Using VASP and r2SCAN+D3(BJ), we calculated the formation energy, mean nearest-neighbour distance and density for 13 crystals of space group Pm, and the table shows the results.

```
crystal        formation energy (eV/atom)  mean nearest-neighbour distance (Å)  density (g/cm³)
YTaS6                              -1.244                                2.321              4.6
Ti2Sn2Se3S5                        -0.928                                2.502              4.5
VWMo2Se8                           -0.624                                2.514              7.2
GaIn3Se4                           -0.653                                2.570              5.4
Hf2Sn2Se3S5                        -1.092                                2.574              5.7
W4Te5S3                            -0.333                                2.576              8.5
Zr2Sn2Se3S5                        -1.079                                2.584              4.6
Re4Te5Se3                          -0.081                                2.602              9.6
Hf2Sn2TeSe4S3                      -0.972                                2.608              6.1
TiSn3Se7S                          -0.638                                2.620              5.5
W3SnTe5Se3                         -0.113                                2.683              8.6
Ti2Te5Se                           -0.642                                2.731              6.5
WMo3Te8                            -0.245                                2.735              8.0
```

Of all the crystals here, Re4Te5Se3 has the highest formation energy (-0.081 eV/atom) and YTaS6 the lowest (-1.244 eV/atom). There is a clear tendency here for a higher density to come with a higher formation energy.

The trend does not hold for Hf2Sn2Se3S5 and Ti2Sn2Se3S5. With 5.7 g/cm³ against 4.5 g/cm³, Hf2Sn2Se3S5 is the one whose density is higher, but its formation energy is lower (-1.092 eV/atom against -0.928 eV/atom). The series Ti2Sn2Se3S5 -0.928 eV/atom, Zr2Sn2Se3S5 -1.079 eV/atom, Hf2Sn2Se3S5 -1.092 eV/atom changes just one element, moving down a group, and the formation energy decreases at every step. Split the table in two. The 7 crystals that contain sulfur average -0.898 eV/atom in formation energy, the others -0.393 eV/atom.